# Data set of crystals of two elements with minimum direct gaps

With vdW-DF in SIESTA, the minimum direct gaps were calculated for 7 crystals of two elements. The table collects the results. The geometries come from an earlier relaxation with PBE. No calculation is needed for the mean atomic mass, which follows from the formula alone.

<table>
<tr><th>crystal</th><th>minimum direct gap (eV)</th><th>mean atomic mass (u)</th></tr>
<tr><td>GaN (zinc blende)</td><td>1.76</td><td>41.87</td></tr>
<tr><td>TiO2 (rutile)</td><td>1.81</td><td>26.62</td></tr>
<tr><td>Li3As (Fm-3m)</td><td>2.41</td><td>23.94</td></tr>
<tr><td>Al2O3 (R-3c)</td><td>6.04</td><td>20.39</td></tr>
<tr><td>SiC (zinc blende)</td><td>4.81</td><td>20.05</td></tr>
<tr><td>SiC (P-6m2)</td><td>3.00</td><td>20.05</td></tr>
<tr><td>Si3N4 (P6_3/m)</td><td>4.60</td><td>20.04</td></tr>
</table>

At the top end of the minimum direct gap range stands Al2O3 with 6.04 eV. The bottom end is GaN with 1.76 eV. A larger minimum direct gap usually comes with a lower mean atomic mass in this table, with some exceptions. For Al2O3 and Si3N4 the tendency is reversed: minimum direct gap 6.04 eV against 4.60 eV, mean atomic mass 20.39 u against 20.04 u, so Al2O3 has the larger minimum direct gap but the higher mean atomic mass.